The table lists 8 crystals of space group R3m. For each, it gives the volume per atom and formation energy. The values were calculated with LDA in ABINIT.

| crystal | volume per atom (Å³) | formation energy (eV/atom) |
|---|---|---|
| MgZnTe2 | 29.5 | −0.597 |
| Al2SbP | 23.9 | −0.300 |
| AlInP2 | 22.2 | −0.388 |
| Al2AsP | 21.1 | −0.536 |
| Si3SnO8 | 19.0 | −2.638 |
| WS2 | 17.1 | −1.034 |
| MoS2 | 16.9 | −1.098 |
| Al2CuAg | 14.5 | −0.042 |

Formation energy and volume per atom showed no clear relation in this table. MgZnTe2 had the largest volume per atom in the table, 29.5 Å³. Al2CuAg had the smallest, 14.5 Å³.